# Calculated maximum gap near the Fermi level and defect formation energy of hydrogen interstitials in crystals that contain oxygen

Calculations with PBEsol in Quantum ESPRESSO provide the maximum gap near the Fermi level and defect formation energy of 9 hydrogen interstitials in crystals that contain oxygen, which are set out in the table below.

```
crystal    crystal structure                                                                    defect  max. gap near the Fermi level (eV)  defect formation energy (eV)
SiO2                P4_2/mnm                                          H interstitial, cell of 25 atoms                                 5.4                           5.6
Mg2ZnO3                P-3m1  H interstitial, +3% biaxial strain in the (0001) plane, cell of 25 atoms                                 2.4                           2.5
HfO2                  P2_1/c                                          H interstitial, cell of 25 atoms                                 4.1                           2.4
Ga2Si2O7                C2/m                                          H interstitial, cell of 34 atoms                                 3.5                           1.6
HfTiO4                P2_1/m                                          H interstitial, cell of 25 atoms                                 3.4                           1.1
InBiO3                   R32                                          H interstitial, cell of 31 atoms                                 1.6                           1.1
KReO4                 I4_1/a                                          H interstitial, cell of 25 atoms                                 2.9                           1.0
SiGeSn2O8               Cmmm                                          H interstitial, cell of 25 atoms                                 1.5                           1.0
SiSn3O8                 Cmmm                                          H interstitial, cell of 25 atoms                                 1.3                           0.9
```

Looking across the table, the maximum gap near the Fermi level is mostly larger where the defect formation energy is higher, even if this does not hold for every pair of crystals. An exception can be seen in the H interstitial in Mg2ZnO3 compared with the H interstitial in Ga2Si2O7, since the H interstitial in Mg2ZnO3 has a higher defect formation energy (2.5 eV as opposed to 1.6 eV) but a smaller maximum gap near the Fermi level (2.4 eV as opposed to 3.5 eV).

A further exception is found for the H interstitial in InBiO3 and the H interstitial in KReO4. Of the two, the H interstitial in InBiO3 has the higher defect formation energy (1.1 eV against 1.0 eV), yet its maximum gap near the Fermi level of 1.6 eV is smaller than the 2.9 eV of the H interstitial in KReO4. Within this set, the H interstitial in SiO2 has the largest maximum gap near the Fermi level, at 5.4 eV, whereas the H interstitial in SiSn3O8 has the smallest maximum gap near the Fermi level, at 1.3 eV.

Each defect is neutral, and its energy is calculated for atoms exchanged with the pure elements.